## Calculated distance to the site's neighbours and change in volume per atom of indium-doped crystals

The table gives calculated values for 14 indium-doped crystals. It shows the distance to the site's neighbours and change in volume per atom. We used MACE-MPA-0 in MACE for all of them.

| crystal | crystal structure | defect | mean distance to neighbours (Å) | change in volume (%) |
|---|---|---|---|---|
| La2SiO5 | P2_1/c | In-doped, cell of 32 atoms | 2.048 | 3.433 |
| SiGeO4 | Cmmm | In-doped, −2.25% biaxial strain in the (001) plane, cell of 24 atoms | 2.035 | 2.681 |
| MgSiN2 | P3m1 | In-doped, cell of 36 atoms | 2.101 | 2.224 |
| Al3Cu2 | P-3m1 | In-doped, cell of 30 atoms | 2.630 | 1.945 |
| GaN | wurtzite | In-doped, cell of 36 atoms | 2.125 | 1.688 |
| SiGe6C | P3m1 | In-doped, cell of 32 atoms | 2.565 | 1.544 |
| Mg2SiO4 | spinel | In-doped, cell of 56 atoms | 2.176 | 1.507 |
| CoNiSi4 | P4/nmm | In-doped, cell of 48 atoms | 2.507 | 1.325 |
| Ba2ZrSnO6 | Fm-3m | In-doped, cell of 40 atoms | 2.168 | 0.533 |
| BaZrO3 | cubic perovskite | In-doped, cell of 40 atoms | 2.189 | 0.483 |
| ZnSnSb2 | I-42d | In-doped, cell of 32 atoms | 2.844 | 0.082 |
| Si4SnC5 | P3m1 | In-doped, cell of 40 atoms | 2.171 | -0.037 |
| Pb5Te3Se2 | R-3m | In-doped, cell of 30 atoms | 2.987 | -0.963 |
| CaLi4CdGe2 | R-3m | In-doped, cell of 32 atoms | 3.029 | -1.240 |

There is a trend in the table. Crystals with a larger distance to the site's neighbours tend to have a smaller change in volume per atom. In-doped Al3Cu2 and In-doped Ba2ZrSnO6 go against this trend. The distance to the site's neighbours of In-doped Al3Cu2 is larger (2.630 Å against 2.168 Å). But its change in volume per atom is larger (1.945 % against 0.533 %).